### Crystals that contain lithium: shear modulus and density of states near the Fermi level

Using PBE in GPAW, the shear modulus and density of states near the Fermi level were calculated for 9 crystals that contain lithium, and these values make up the table below.

```
crystal   structure  shear modulus (GPa)  DOS within 0.2 eV of the Fermi level (states/eV per atom)
Li2CdPb     Heusler                   17                                                        0.3
Li3Pb         Fm-3m                   17                                                        0.3
Li2ZnAl     Heusler                   22                                                        0.3
Li2LaAl     Heusler                   25                                                        0.3
LiMg2Hg     Heusler                   27                                                        0.3
Li2La        P6/mmm                   12                                                        1.1
LiMgPd2     Heusler                   34                                                        0.2
Li3GaIn         R3m                   26                                                        0.2
LiMgHgPd      F-43m                   18                                                        0.4
```

The two ends of the range of shear modulus are LiMgPd2, with the highest shear modulus of 34 GPa, and Li2La, with the lowest shear modulus of 12 GPa. In most cases, the crystals with a higher density of states near the Fermi level are the ones whose shear modulus is lower, so the two properties tend to change in opposite directions. One exception can be seen when comparing LiMgHgPd with Li2CdPb. Although LiMgHgPd has the higher density of states near the Fermi level (0.4 states/eV per atom against 0.3 states/eV per atom), its shear modulus of 18 GPa is higher than that of Li2CdPb, which is 17 GPa.